# Data on crystals of space group R3m: shear modulus, elastic constant C44 and formation energy

The values in this table are calculated shear modulus, elastic constant C44 and formation energy for 10 crystals of space group R3m, obtained with SevenNet-0 as implemented in SevenNet.

| crystal | shear modulus (GPa) | C44 (GPa) | formation energy (eV/atom) |
|---|---|---|---|
| Mg2Cd3SeS4 | 13.60 | 10.1 | −0.92 |
| Si2Sn2Pb | 11.69 | 10.4 | 0.28 |
| LiGaSe2 | 12.01 | 10.5 | −0.83 |
| KVS2 | 22.36 | 24.6 | −1.01 |
| Ga2AsP | 28.47 | 26.1 | −0.38 |
| GaIn6P7 | 29.18 | 27.4 | −0.23 |
| GeSnCO | 19.53 | 28.6 | 0.01 |
| SmYO2F2 | 55.65 | 64.4 | −3.84 |
| ZrTaSiC | 67.17 | 88.0 | −0.69 |
| HfTi2Nb2N5 | 92.68 | 149.5 | −1.45 |

A higher elastic constant C44 is, as a rule, accompanied by a higher shear modulus. GeSnCO and Ga2AsP go against this tendency. The elastic constant C44 of GeSnCO is higher (28.6 GPa against 26.1 GPa), yet its shear modulus is lower: 19.53 GPa against 28.47 GPa. The elastic constant C44 is highest for HfTi2Nb2N5 (149.5 GPa) and lowest for Mg2Cd3SeS4 (10.1 GPa).